## Computed ionisation energy, surface energy and minimum direct gap for films with (100) faces that contain oxygen

The table lists the calculated ionisation energy, surface energy and minimum direct gap of 10 films with (100) faces that contain oxygen, obtained at the PBEsol level with the unnamed plane-wave code.

```
crystal        crystal structure    film  ionisation energy (eV)  surface energy (J/m²)  minimum direct gap (eV)
CaCu2O3(100)                Pmmn   4.1 Å                     4.8                  0.822                    0.330
HfTiO4(100)                 C2/m  12.1 Å                     7.2                  0.951                    3.534
LaBiTeO2(100)               I4mm   4.0 Å                     4.5                  0.632                    1.584
ZrHfO4(100)                I-4m2   6.0 Å                     6.5                  1.040                    3.852
YNbO4(100)                  P2_1  10.2 Å                     6.8                  1.039                    2.764
Ga2O3(100)                  Pbcn  11.0 Å                     6.6                  1.240                    2.307
Ba2Cu2O3(100)               C2/m  19.4 Å                     3.4                  0.520                    1.882
LiInO2(100)             I4_1/amd  10.8 Å                     5.5                  0.796                    2.112
Sc2O3(100)                  C2/m  16.9 Å                     6.6                  1.061                    3.766
Sr2TiO4(100)              I4/mmm   7.7 Å                     4.1                  1.023                    2.696
```

Where the minimum direct gap was larger, the surface energy was usually higher too. Not every pair followed this tendency. HfTiO4(100) had the larger minimum direct gap (3.534 eV against 2.307 eV for Ga2O3(100)), yet its surface energy was lower: 0.951 J/m² against 1.240 J/m². At one end of the range was ZrHfO4(100), with a minimum direct gap of 3.852 eV. At the other was CaCu2O3(100), with 0.330 eV.